### Change in volume per atom and distance to the site's neighbours for point defects in crystals that contain oxygen

For this exercise, 9 point defects in crystals that contain oxygen were calculated with MACE-MPA-0 in MACE, and the table gives their change in volume per atom and distance to the site's neighbours.

| crystal | crystal structure | defect | change in volume (%) | mean distance to neighbours (Å) |
|---|---|---|---|---|
| MgO | rock salt | Se-doped, cell of 54 atoms | 2.092 | 2.3413 |
| Mg4Zn3O7 | R-3m | 11.1% Al | -0.185 | 1.9609 |
| ZnSiO3 | Imm2 | 8.33% N | 1.431 | 1.7932 |
| Li2ZrTeO6 | R3 | Hg-doped, cell of 40 atoms | 3.137 | 2.2162 |
| TiSi2O6 | C222 | 4.17% N | -0.684 | 1.6522 |
| MgZn5O6 | P3m1 | In-doped, cell of 36 atoms | 2.073 | 2.1031 |
| CdO | wurtzite | 12.5% Ag, −1% biaxial strain in the (0001) plane | 0.318 | 2.2397 |
| LaAlO3 | R-3c | Ag-doped, cell of 40 atoms | 3.700 | 2.1389 |
| MgZn4O5 | Cm | 20% N | -0.121 | 1.9742 |

Looking down the change in volume per atom column, the largest value belongs to Ag-doped LaAlO3 (3.700 %) and the smallest to TiSi2O6 with 4.17% N (-0.684 %). Crystals with a larger change in volume per atom mostly have a larger distance to the site's neighbours as well. A case that runs against it is ZnSiO3 with 8.33% N, whose change in volume per atom of 1.431 % exceeds the -0.121 % of MgZn4O5 with 20% N, while its distance to the site's neighbours of 1.7932 Å is smaller than the value for MgZn4O5 with 20% N, 1.9742 Å.